Below are 13 crystals of three elements with their density of states near the Fermi level and Fermi velocity, calculated with MS2 using VASP. The structures come from an earlier relaxation with r2SCAN. The mean atomic mass is set by the formula alone, not by the calculations.

```
crystal	mean atomic mass (u)	DOS within 0.2 eV of the Fermi level (states/eV per atom)	mean Fermi velocity (×10⁵ m/s)
CuBiTe2 (R-3m)	131.93	0.32	6.671
CuSbTe2 (R-3m)	110.13	0.33	8.526
GaAgTe2 (P3m1)	108.20	0.39	4.785
LuInAu2 (Heusler)	170.93	0.40	8.984
ZrMoC2 (P4/mmm)	52.80	0.42	6.368
ZrWC (P3m1)	95.69	0.44	2.083
TaNbC2 (P-6m2)	74.47	0.44	6.013
TiCrC2 (R-3m)	30.97	0.46	3.092
TaSiC2 (P3m1)	58.26	0.47	3.350
ZrMoN2 (R-3m)	53.80	0.51	4.780
TaVC2 (P-6m2)	63.98	0.56	4.491
HfW2N (Cmmm)	140.04	0.70	3.527
RuMoN2 (R-3m)	56.26	0.78	4.135
```

- Crystals with a higher density of states near the Fermi level tend to have a lower Fermi velocity.
- Compare TaVC2 and ZrWC. The density of states near the Fermi level is 0.56 states/eV per atom for TaVC2 and 0.44 states/eV per atom for ZrWC, so TaVC2 has the higher density of states near the Fermi level. Still, its Fermi velocity of 4.491 ×10⁵ m/s is higher than the 2.083 ×10⁵ m/s of ZrWC.
- Crystals that contain tellurium (3 of them) average 6.661 ×10⁵ m/s in Fermi velocity, against 4.682 ×10⁵ m/s for the remainder.
- LuInAu2 has the highest Fermi velocity in the table, at 8.984 ×10⁵ m/s. ZrWC has the lowest Fermi velocity, at 2.083 ×10⁵ m/s.